# Point defects in crystals that contain gallium compared by change in volume per atom, substitution energy and distance to the site's neighbours

Here we give calculated change in volume per atom, substitution energy and distance to the site's neighbours for 7 point defects in crystals that contain gallium. All values come from PET-MAD-S 1.6+D3(BJ) runs in UPET 0.3.1.

| crystal | crystal structure | defect | change in volume (%) | substitution energy (eV) | mean distance to neighbours (Å) |
|---|---|---|---|---|---|
| Ga2AsP | Pm | S-doped, cell of 24 atoms | -0.4 | -0.3 | 2.4765 |
| GaIn4Sb3As2 | Cm | Zn-doped, cell of 30 atoms | -1.8 | 0.3 | 2.5628 |
| Ga3In3Sb4P2 | C222 | Pb-doped, cell of 24 atoms | 1.3 | 1.0 | 2.8616 |
| Al3Ga2SbAs4 | R3m | Si-doped, cell of 30 atoms | -0.2 | 0.7 | 2.4895 |
| Ga3AgAs2Se2 | P-4m2 | In-doped, cell of 32 atoms | 1.4 | 0.1 | 2.5947 |
| Y2ScGaN4 | R-3m | Al-doped, cell of 32 atoms | -0.9 | 1.9 | 2.1929 |
| Ga3InSe3S | P3m1 | Sn-doped, cell of 32 atoms | 0.2 | 1.0 | 2.6187 |

Broadly, a larger distance to the site's neighbours goes with a larger change in volume per atom in this set. Zn-doped GaIn4Sb3As2 runs against this trend: its distance to the site's neighbours is larger than that of S-doped Ga2AsP (2.5628 Å against 2.4765 Å), yet its change in volume per atom, at -1.8 %, is smaller than the -0.4 % of S-doped Ga2AsP. Of all entries, In-doped Ga3AgAs2Se2 has the largest change in volume per atom, at 1.4 %, and Zn-doped GaIn4Sb3As2 the smallest, at -1.8 %.